### Outward shift of the neighbours, maximum gap near the Fermi level and maximum shift of a host atom of selected point defects in crystals that contain nitrogen

Using Quantum ESPRESSO at the PBEsol level, the outward shift of the neighbours, maximum gap near the Fermi level and maximum shift of a host atom were obtained for 8 point defects in crystals that contain nitrogen. They are listed below.

```
crystal	crystal structure	defect	mean outward shift of neighbours (Å)	max. gap near the Fermi level (eV)	max. shift of a host atom (Å)
Al3B5N8	Cm	B-on-Al antisite (site 2 of 3), cell of 32 atoms	-0.154	2.67	0.17
Cu3N	ReO3 type	N vacancy, cell of 31 atoms	-0.107	0.26	0.11
ScInN2	Pmm2	In-on-Sc antisite (site 3 of 3), cell of 24 atoms	0.041	1.41	0.06
BN	wurtzite	N vacancy, +1.5% biaxial strain in the (0001) plane, cell of 35 atoms	0.056	3.17	0.07
ScAlInN3	P3m1	Sc-on-Al antisite (site 2 of 2), cell of 36 atoms	0.137	1.05	0.17
InAlN2	P3m1	N-on-Al antisite, cell of 36 atoms	0.170	0.59	0.33
AlB3N4	Amm2	B vacancy (site 1 of 2), cell of 47 atoms	0.238	2.49	0.27
Si3N4	P31c	Si vacancy (site 1 of 2), cell of 27 atoms	0.472	2.67	1.07
```

The largest maximum shift of a host atom belongs to the Si vacancy in Si3N4 (1.07 Å) and the smallest to the In-on-Sc antisite in ScInN2 (0.06 Å). Crystals with a larger maximum shift of a host atom mostly have a larger outward shift of the neighbours as well. The tendency does not hold for the B-on-Al antisite in Al3B5N8 and the N vacancy in BN. Although the B-on-Al antisite in Al3B5N8 has the larger maximum shift of a host atom of the two (0.17 Å, 0.07 Å), its outward shift of the neighbours of -0.154 Å is smaller than the 0.056 Å of the N vacancy in BN.